This table lists the lattice parameter c and bulk modulus of 18 crystals of space group I-42m that contain selenium. We calculate all values with PET-OMat-S in UPET.

```
crystal     c (Å)  bulk modulus (GPa)
Rb3SbSe4    13.82                  12
MgGa2Se4    11.87                  35
MgAl2Se4    11.94                  36
Ag3AsSe4    11.74                  44
Mg2GaAgSe4  11.50                  46
CaCu2GeSe4  10.29                  47
MgAg2SiSe4  12.16                  48
Mn2GaAgSe4  11.43                  50
Mg2GaCuSe4  11.60                  52
Mg2AlCuSe4  11.57                  54
CoCu2PbSe4  10.97                  55
GaCu2AgSe4  10.99                  59
Zn2AlCuSe4  11.30                  60
MgCu2SiSe4  11.02                  61
NbCu3Se4    11.21                  64
TaCu3Se4    11.21                  65
HfCoCu2Se4  11.21                  66
TiCoCu2Se4  11.13                  68
```

TiCoCu2Se4 has the highest bulk modulus in the table, at 68 GPa, and Rb3SbSe4 has the lowest, at 12 GPa. In most cases, a crystal whose lattice parameter c is larger has a lower bulk modulus. Zn2AlCuSe4 breaks the pattern relative to CaCu2GeSe4. Its lattice parameter c is larger (11.30 Å against 10.29 Å), while its bulk modulus is higher (60 GPa against 47 GPa). For the 11 crystals that contain copper, the bulk modulus averages 59 GPa, compared with 39 GPa for the rest.